# Minimum direct gap and electron affinity in a set of films that contain sulfur

Using VASP at the LDA level, I obtained the minimum direct gap and electron affinity for 9 films that contain sulfur, as tabulated below. The structures used here had been relaxed beforehand with r2SCAN, a different method.

```json
[
  {"crystal": "Hg2TeS(11-20)", "crystal structure": "R3m", "film": "8.8 Å", "minimum direct gap (eV)": 0.68, "electron affinity (eV)": 4.729},
  {"crystal": "KCSN(010)", "crystal structure": "Pbcm", "film": "13.1 Å", "minimum direct gap (eV)": 4.05, "electron affinity (eV)": 2.177},
  {"crystal": "InAgS2(010)", "crystal structure": "Pna2_1", "film": "8.2 Å", "minimum direct gap (eV)": 1.21, "electron affinity (eV)": 4.881},
  {"crystal": "Pb2TeS(11-20)", "crystal structure": "R-3m", "film": "4.4 Å", "minimum direct gap (eV)": 1.56, "electron affinity (eV)": 3.618},
  {"crystal": "PbSO3(010)", "crystal structure": "P2_1/m", "film": "10.6 Å", "minimum direct gap (eV)": 2.99, "electron affinity (eV)": 3.438},
  {"crystal": "SrS(001)", "crystal structure": "rock salt", "film": "9.0 Å", "minimum direct gap (eV)": 2.38, "electron affinity (eV)": 2.366},
  {"crystal": "KBiS2(11-20)", "crystal structure": "R-3m", "film": "12.3 Å", "minimum direct gap (eV)": 1.80, "electron affinity (eV)": 2.893},
  {"crystal": "CdS(10-10)", "crystal structure": "wurtzite", "film": "14.3 Å", "minimum direct gap (eV)": 1.21, "electron affinity (eV)": 4.952},
  {"crystal": "HgGeS(11-20)", "crystal structure": "P3m1", "film": "10.7 Å", "minimum direct gap (eV)": 1.19, "electron affinity (eV)": 4.468}
]
```

KCSN(010) shows the largest minimum direct gap in the table, 4.05 eV, while Hg2TeS(11-20) shows the smallest, 0.68 eV. I observe a tendency for the electron affinity to decrease as the minimum direct gap increases, with some exceptions. An exception: CdS(10-10) has a larger minimum direct gap than Hg2TeS(11-20) (1.21 eV against 0.68 eV), yet its electron affinity of 4.952 eV is larger than the 4.729 eV of Hg2TeS(11-20).